The table lists the density and mean nearest-neighbour distance of 7 crystals of space group Cm. All values were calculated with PET-OMAD-S in UPET 0.3.1.

| crystal | density (g/cm³) | mean nearest-neighbour distance (Å) |
|---|---|---|
| CdCu2SnTeS3 | 5.34 | 2.37 |
| Ge5C7 | 5.02 | 1.75 |
| Zn5CdSe3S3 | 4.94 | 2.38 |
| ZrTaV4 | 8.64 | 2.63 |
| KNaAg4S3 | 5.19 | 2.61 |
| ZnCd3Se2S2 | 5.20 | 2.45 |
| CuAg2C3S3N3 | 3.18 | 1.51 |

- ZrTaV4 has the largest mean nearest-neighbour distance, with 2.63 Å. CuAg2C3S3N3 has the smallest, with 1.51 Å.
- As a rule, a larger mean nearest-neighbour distance goes with a higher density in this table.
- An exception is KNaAg4S3. Its mean nearest-neighbour distance of 2.61 Å is larger than the 2.37 Å of CdCu2SnTeS3. Its density of 5.19 g/cm³ is lower than the 5.34 g/cm³ of CdCu2SnTeS3.
- ZrTaV4 (2.63 Å) and KNaAg4S3 (2.61 Å) are close in mean nearest-neighbour distance. In density they are far apart, at 8.64 g/cm³ and 5.19 g/cm³.